## Exercise: comparing minimum optical phonon frequency, volume per atom, bulk modulus and maximum zone-centre phonon frequency without LO shift across crystals of space group I-4m2

The values in the table are not measured but calculated: minimum optical phonon frequency, volume per atom, bulk modulus and maximum zone-centre phonon frequency without LO shift for 13 crystals of space group I-4m2, obtained with PBEsol in VASP.

| crystal | min. optical phonon at Γ (cm⁻¹) | volume per atom (Å³) | bulk modulus (GPa) | max. phonon at Γ, no LO shift (cm⁻¹) |
|---|---|---|---|---|
| Sc2GeTe4 | 11.23 | 27.97 | 52 | 217.67 |
| Ga2InBi2As | 15.96 | 30.39 | 45 | 212.95 |
| GaIn2Sb2As | 43.97 | 30.43 | 49 | 210.77 |
| In2CuAsS2 | 44.77 | 23.14 | 67 | 302.07 |
| AlGa2Sb2P | 53.01 | 25.80 | 60 | 351.91 |
| GaSb | 53.24 | 22.82 | 62 | 147.87 |
| Al5Sb2P3 | 54.19 | 23.68 | 71 | 425.02 |
| AlIn2As2N | 60.06 | 21.66 | 79 | 418.33 |
| Al3SbAs2 | 67.27 | 24.95 | 65 | 364.81 |
| Mg3Se2S | 67.56 | 24.88 | 51 | 349.79 |
| Al2GaP2N | 103.29 | 16.31 | 108 | 507.33 |
| Hf2TiTaN4 | 122.57 | 10.65 | 308 | 580.88 |
| Al3PN2 | 172.35 | 13.17 | 146 | 646.06 |

Crystals with a higher bulk modulus mostly have a smaller volume per atom. Not every pair follows this. Although AlGa2Sb2P has a higher bulk modulus than Mg3Se2S (60 GPa against 51 GPa), its volume per atom is larger (25.80 Å³ against 24.88 Å³).